# Lithium interstitials in crystals that contain arsenic: calculated maximum shift of a host atom and maximum gap near the Fermi level

The maximum shift of a host atom and maximum gap near the Fermi level of 6 lithium interstitials in crystals that contain arsenic are listed below. They were computed with VASP, using PBE.

```
crystal    crystal structure                             defect  max. shift of a host atom (Å)  max. gap near the Fermi level (eV)
MgSiAs2                I-42d  Li interstitial, cell of 33 atoms                           0.19                               1.128
Al3As2P                 Imm2  Li interstitial, cell of 31 atoms                           0.07                               1.414
Al5SbAs3P                R3m  Li interstitial, cell of 31 atoms                           0.17                               0.596
AlGaInAs3               Imm2  Li interstitial, cell of 31 atoms                           0.07                               0.300
AuAsO4                  C2/c  Li interstitial, cell of 37 atoms                           0.25                               1.701
AlAs             zinc blende  Li interstitial, cell of 33 atoms                           0.05                               1.438
```

The data give no clear trend between the maximum shift of a host atom and the maximum gap near the Fermi level. The maximum gap near the Fermi level is largest for the Li interstitial in AuAsO4, with 1.701 eV. It is smallest for the Li interstitial in AlGaInAs3, with 0.300 eV.